Band gaps of crystals that contain oxygen, a worked exercise

The band gaps of 8 crystals that contain oxygen appear in the table that follows. They come from calculations with r2SCAN, carried out in GPAW. It should be borne in mind that the atomic positions and cell shapes come from a prior relaxation with PBE. The mean atomic mass listed here is fixed by the formula and is not part of the computed data.

```
crystal           mean atomic mass (u)  band gap (eV)
Li4B2O5 (C2/c)                   11.76          5.474
Si3GeO8 (C2)                     23.74          5.374
YAl3O6 (C2/m)                    26.58          5.129
Y3AlO6 (Cm)                      38.97          4.068
ZrO2 (fluorite)                  41.07          3.841
Y2GaInO6 (P-6m2)                 45.83          2.662
Ga2O3 (C2/m)                     37.49          2.612
MgTi2PbO6 (I4mm)                 42.32          2.582
```

The band gap and the mean atomic mass broadly move in opposite directions: the crystals with a larger band gap are, for the most part, those with a lower mean atomic mass. This does not hold for every pair. Although the band gap of ZrO2 (3.841 eV) is larger than that of Ga2O3 (2.612 eV), the mean atomic mass of ZrO2 is higher: 41.07 u against 37.49 u. The largest band gap in the table belongs to Li4B2O5, at 5.474 eV, and the smallest to MgTi2PbO6, at 2.582 eV.